For 8 silver-doped crystals, substitution energy and density of states near the Fermi level as calculated with PBE using Quantum ESPRESSO.

| crystal | crystal structure | defect | substitution energy (eV) | DOS within 0.4 eV of the Fermi level (states/eV per atom) |
|---|---|---|---|---|
| CuAu | P4/mmm | Ag-doped, cell of 32 atoms | 0.2 | 0.305 |
| NaAu2 | cubic Laves | Ag-doped, cell of 24 atoms | 0.3 | 0.257 |
| CuOsO3 | R-3c | Ag-doped, cell of 40 atoms | 1.1 | 0.698 |
| Co | fcc | Ag-doped, cell of 27 atoms | 1.5 | 1.064 |
| InPt5P | P4/mmm | Ag-doped, cell of 28 atoms | 1.5 | 0.327 |
| YNi2Si2 | I4/mmm | Ag-doped, cell of 25 atoms | 1.5 | 0.564 |
| Al3NiCu | P3m1 | Ag-doped, cell of 30 atoms | 1.9 | 0.222 |
| Li3FeN2 | Ibam | Ag-doped, cell of 24 atoms | 3.4 | 0.394 |

Substitution energy and density of states near the Fermi level show no clear relation in this table. Of all entries, Ag-doped Li3FeN2 has the highest substitution energy and Ag-doped CuAu the lowest substitution energy, with 3.4 eV and 0.2 eV. The energies given are for neutral defects, where atoms are exchanged with the pure elements.